### Results for elemental crystals: mean nearest-neighbour distance and density

This table gives the mean nearest-neighbour distance and density of 7 elemental crystals as calculated with EAM in LAMMPS.

```
crystal  structure  mean nearest-neighbour distance (Å)  density (g/cm³)
Na             bcc                               3.7158            0.967
Pd          I4/mmm                               2.7058           11.730
Ta        P4_2/mnm                               2.7150           16.467
W              fcc                               2.9148           17.433
Ta           Pm-3n                               2.7142           16.398
Pd            Cmcm                               2.6127           11.619
Al             fcc                               2.8639            2.697
```

Of all crystals in the table, Na has the largest mean nearest-neighbour distance, at 3.7158 Å, and Pd (Cmcm) the smallest, at 2.6127 Å. The density and the mean nearest-neighbour distance show no clear relation in this table.